### Point defects in crystals that contain selenium: outward shift of the neighbours, density of states near the Fermi level and maximum shift of a host atom

The table lists outward shift of the neighbours, density of states near the Fermi level and maximum shift of a host atom for 6 point defects in crystals that contain selenium, calculated with r2SCAN in VASP.

```
crystal  crystal structure                                                      defect  mean outward shift of neighbours (Å)  DOS within 0.4 eV of the Fermi level (states/eV per atom)  max. shift of a host atom (Å)
ZrHfSe4               R-3m  Se vacancy (next to 3 Hf, 3 Se and 1 Zr), cell of 23 atoms                                -0.223                                                      0.366                          0.723
In2TeSe               R-3m                         Se-on-Te antisite, cell of 28 atoms                                -0.102                                                      0.462                          0.103
ThSbSe              P4/nmm                                Sb vacancy, cell of 23 atoms                                -0.083                                                      0.493                          0.204
NiCuSe2               P3m1        Ni vacancy (next to 3 Ni and 3 Se), cell of 35 atoms                                 0.082                                                      0.555                          0.193
PdSe2                 Pa-3                         Pd-on-Se antisite, cell of 24 atoms                                 0.040                                                      0.574                          0.154
NiSe             NiAs type                         Ni-on-Se antisite, cell of 32 atoms                                 0.005                                                      0.755                          0.110
```

On the whole, the density of states near the Fermi level is higher for crystals whose outward shift of the neighbours is larger. An exception: the Ni vacancy in NiCuSe2 has a larger outward shift of the neighbours than the Ni-on-Se antisite in NiSe (0.082 Å against 0.005 Å), yet its density of states near the Fermi level is lower (0.555 states/eV per atom against 0.755 states/eV per atom). The density of states near the Fermi level is highest for the Ni-on-Se antisite in NiSe (0.755 states/eV per atom) and lowest for the Se vacancy in ZrHfSe4 (0.366 states/eV per atom).